Calculated maximum atomic spin moment and gap between filled and empty levels of point defects in crystals that contain lithium

For 10 point defects in crystals that contain lithium, the table gives the maximum atomic spin moment and gap between filled and empty levels as calculated with HSE06@PBE in GPAW 26.7.0. Before these calculations, the structures were relaxed with PBEsol.

| crystal | crystal structure | defect | max. spin moment of an atom (μB) | gap between filled and empty levels (eV) |
|---|---|---|---|---|
| LiNbF6 | R-3 | Ru-doped, cell of 32 atoms | 2.11 | 3.8 |
| LiF | I4/mmm | 6.25% O, −1.6% biaxial strain in the (001) plane | 0.48 | 3.5 |
| Li2NbAgS4 | P-42m | 6.25% Br | 0.42 | 1.3 |
| Li2H2SeO5 | P2_1 | 10% N | 0.29 | 2.9 |
| LiIO3 | P6_3 | 5.56% N | 0.29 | 2.1 |
| LiAlO2 | R-3m | Pb-doped, −0.75% biaxial strain in the (0001) plane, cell of 28 atoms | 0.26 | 1.1 |
| LiAlS2 | R3m | Al vacancy, cell of 27 atoms | 0.26 | 1.5 |
| LiC | Immm | Ga-doped, cell of 32 atoms | 0.19 | 1.7 |
| Na2LiN3O6 | Imm2 | Na vacancy, cell of 23 atoms | 0.15 | 1.3 |
| LiBO2 | I-42d | 12.5% Zn | 0.12 | 0.8 |

The gap between filled and empty levels of Ru-doped LiNbF6, 3.8 eV, is the largest in the table, and that of LiBO2 with 12.5% Zn, 0.8 eV, is the smallest. Where the maximum atomic spin moment is larger, the gap between filled and empty levels is mostly larger too. An exception is Li2NbAgS4 with 6.25% Br: its maximum atomic spin moment is larger than that of Ga-doped LiC (0.42 μB against 0.19 μB), yet its gap between filled and empty levels is smaller (1.3 eV against 1.7 eV).